The minimum direct gaps of 8 crystals of space group R3 appear in the table that follows. They come from calculations with HSE06@PBE, carried out in GPAW. All geometries were taken from earlier relaxations with PBE. We should add that the mean atomic mass comes from the formula of each crystal rather than from the calculations.

```
crystal     minimum direct gap (eV)  mean atomic mass (u)
Mg5ZnO6                        4.46                  23.6
LiTaNbAgO6                     4.30                  48.5
Mg5ZnS6                        4.12                  31.6
Ga3InO6                        3.55                  42.0
Mg5ZnSe6                       3.19                  55.1
Si3C                           1.45                  24.1
Si3Ge                          1.24                  39.2
Li2NbSbS6                      1.08                  42.1
```

Looking down the minimum direct gap column, the values run from 1.08 eV for Li2NbSbS6 up to 4.46 eV for Mg5ZnO6. Setting the minimum direct gap against the mean atomic mass, we find no consistent pattern in these crystals. Consider the crystals that differ only in one element taken from the same group: Mg5ZnO6 4.46 eV, Mg5ZnS6 4.12 eV, Mg5ZnSe6 3.19 eV. The minimum direct gap drops at each step down the group.